Calculated formation energy and density of states near the Fermi level of crystals that contain copper

Each row is one of 16 crystals that contain copper, and the columns give its formation energy and density of states near the Fermi level as calculated with PBE+D3(BJ) using VASP 6.6.1.

| crystal | formation energy (eV/atom) | DOS within 0.2 eV of the Fermi level (states/eV per atom) |
|---|---|---|
| Al2CuSnO6 (P-3m1) | -1.9364 | 0.31 |
| CuSbBr2F2 (P4mm) | -1.2054 | 0.12 |
| ZnCu3O4 (I4mm) | -0.5346 | 0.39 |
| CuScO2 (P4/mmm) | -1.8684 | 0.29 |
| CuSbI2F2 (P4mm) | -1.1330 | 0.10 |
| CuSbS2 (Pmn2_1) | -0.2553 | 0.09 |
| InCuSeS (P3m1) | -0.3772 | 0.18 |
| Sr2CuI2O2 (I4/mmm) | -1.9240 | 0.15 |
| MgCuPBr (R3m) | -0.5825 | 0.29 |
| In2CuBi2 (I4mm) | 0.1126 | 0.51 |
| ZnCuSn2O4 (I4mm) | -0.9758 | 0.22 |
| CuSnO2 (Imma) | -0.8128 | 0.43 |
| GaCuO2 (P4mm) | -0.7448 | 0.35 |
| CuCl2 (P2_1/c) | -0.5104 | 0.75 |
| InCuCl2F2 (P4mm) | -1.2769 | 0.22 |
| CdCuO2 (P4/mmm) | -0.7093 | 0.19 |

Compare the formation energy and density of states near the Fermi level columns: no clear pattern links them. The highest formation energy in the table belongs to In2CuBi2 (0.1126 eV/atom), the lowest to Al2CuSnO6 (-1.9364 eV/atom). Take the 8 crystals that contain oxygen. Their mean formation energy is -1.1883 eV/atom, against -0.6535 eV/atom for the others.